What follows is a table of maximum atomic spin moments for 15 crystals that contain copper, computed with GPAW at the PBEsol level. The mean atomic mass in the table is not a result of the calculations but follows directly from the chemical formula.

```
crystal	structure	mean atomic mass (u)	max. spin moment of an atom (μB)
MnInCdCu	P4mm	86	3.16
Mn2CuAgP2	Pmm2	57	2.77
TiCrCuTe4	Ima2	96	2.70
MnCu2Sn	Ama2	75	2.49
CoCuAgIr	P3m1	106	1.78
CoCu2SnSe4	Fmm2	78	1.75
CoNiCu	C2/m	60	1.66
Co6Cu	P-3m1	60	1.63
AlCo2Cu	C2/c	52	1.09
Fe2Cu2AsP	P4mm	57	0.98
Co3Cu3Sn2	Amm2	76	0.91
Cu2SiO4	I4_1/amd	31	0.59
MgZnCdCuO4	Pm	41	0.58
Cd3CuSn2O8	Pm	55	0.56
Sr2CuSbO6	Fm-3m	46	0.11
```

Of all entries, MnInCdCu has the largest maximum atomic spin moment, at 3.16 μB, while Sr2CuSbO6 has the smallest maximum atomic spin moment, at 0.11 μB. In general, the maximum atomic spin moment follows the mean atomic mass: where the mean atomic mass is higher, the maximum atomic spin moment is usually larger too.

An example that runs the other way is Co3Cu3Sn2, whose mean atomic mass of 76 u is higher than the 57 u of Mn2CuAgP2, while its maximum atomic spin moment, 0.91 μB, is smaller than the 2.77 μB found for Mn2CuAgP2. With mean atomic masses of 75 u and 76 u, MnCu2Sn and Co3Cu3Sn2 are almost alike in this respect, yet their maximum atomic spin moments differ clearly, at 2.49 μB and 0.91 μB.

Whether every crystal in this set can be made is not something these calculations reveal, and some of the structures exist only on paper.